# Data on volume per atom and density for crystals that contain arsenic

We report the calculated volume per atom and density of 8 crystals that contain arsenic. All values come from PBEsol runs in VASP 6.6.1.

```
crystal                volume per atom (Å³)  density (g/cm³)
BaHg2AsP (P4mm)                      29.279             7.31
AlIn3AsP3 (Amm2)                     24.658             4.54
GaIn4BAs3P3 (Cm)                     23.013             5.16
Sr2TlAsCl2 (P-6m2)                   31.084             4.68
GaIn2Sb2As (P3m1)                    30.502             5.61
In3AgSbAsSe2 (Pmm2)                  29.350             5.71
Al2Ga4SbAs5 (Pm)                     23.797             4.82
ScPdAs (half-Heusler)                18.514             6.77
```

The highest density belongs to BaHg2AsP (7.31 g/cm³), the lowest to AlIn3AsP3 (4.54 g/cm³). Across these crystals, the volume per atom does not follow the density in any evident way. Density equals the mean atomic mass divided by the volume per atom. With mass in u and volume in Å³, multiplying by 1.6605 gives g/cm³.